## Crystals that contain selenium: band gaps

We calculate the band gaps of 13 crystals that contain selenium with DD-PBE0, running the unnamed code, and collect the results in this table. All structures use geometries that r2SCAN relaxed beforehand. The formula alone fixes the mean atomic mass, so this column is not a calculated result.

```
crystal,structure,band gap (eV),mean atomic mass (u)
AlAuSe2,I-42d,0.91,95
In2Se2S,Imm2,1.82,84
ZnInAsSe,R3m,0.73,84
ZnAlSbSe,R3m,0.84,73
AlGaSe5,I-4,2.29,70
Ga2Se2S,Imm2,2.43,66
AlCuSe2,I-42d,2.10,62
Zn2SeS,I-42d,2.89,60
MgSe,NiAs type,3.51,52
ZnAlPSe,R3m,2.98,51
Al2Se2S,Imm2,3.65,49
TeSeO6,R-3,2.76,38
SeO3,R-3c,2.16,32
```

ZnInAsSe shows the smallest band gap (0.73 eV), while Al2Se2S shows the largest (3.65 eV). Crystals with a higher mean atomic mass mostly have a smaller band gap.

Zn2SeS and SeO3 run against this tendency: Zn2SeS has the higher mean atomic mass (60 u against 32 u), yet its band gap is larger (2.89 eV against 2.16 eV). The band gap falls steadily as one element moves down its group: Al2Se2S 3.65 eV, Ga2Se2S 2.43 eV, In2Se2S 1.82 eV.